Density, formation energy and mean nearest-neighbour distance: calculated values for crystals of space group Cmcm

The table lists the density, formation energy and mean nearest-neighbour distance of 10 crystals of space group Cmcm, calculated with SevenNet-l3i5 in SevenNet. The mean atomic mass is not a calculated result. It follows directly from the chemical formula.

| crystal | density (g/cm³) | mean atomic mass (u) | formation energy (eV/atom) | mean nearest-neighbour distance (Å) |
|---|---|---|---|---|
| SrBiBrO2 | 6.1 | 81.7 | −1.98 | 2.524 |
| ZrSi2 | 4.8 | 49.1 | −0.65 | 2.587 |
| NaMgF3 | 3.0 | 20.9 | −3.25 | 2.072 |
| HfSi2 | 7.9 | 78.2 | −0.57 | 2.574 |
| ZnSn2O5 | 5.8 | 47.8 | −1.53 | 2.035 |
| TiCo2Mo2Si3 | 6.9 | 55.2 | −0.60 | 2.352 |
| LiTaO3 | 5.3 | 47.2 | −2.56 | 1.923 |
| LaSi | 5.4 | 83.5 | −0.75 | 2.812 |
| MgSn2O5 | 5.2 | 42.7 | −1.88 | 2.042 |
| Li2Mg | 1.0 | 12.7 | −0.04 | 2.901 |

No crystal in the table exceeds the mean nearest-neighbour distance of Li2Mg, which is 2.901 Å, and none falls below that of LiTaO3, which is 1.923 Å. In most of the table, where the formation energy is higher, the mean nearest-neighbour distance is larger as well. Compare HfSi2 (formation energy −0.57 eV/atom, mean nearest-neighbour distance 2.574 Å) with LaSi (formation energy −0.75 eV/atom, mean nearest-neighbour distance 2.812 Å). The formation energy is higher for HfSi2, but the mean nearest-neighbour distance is smaller, contrary to the tendency.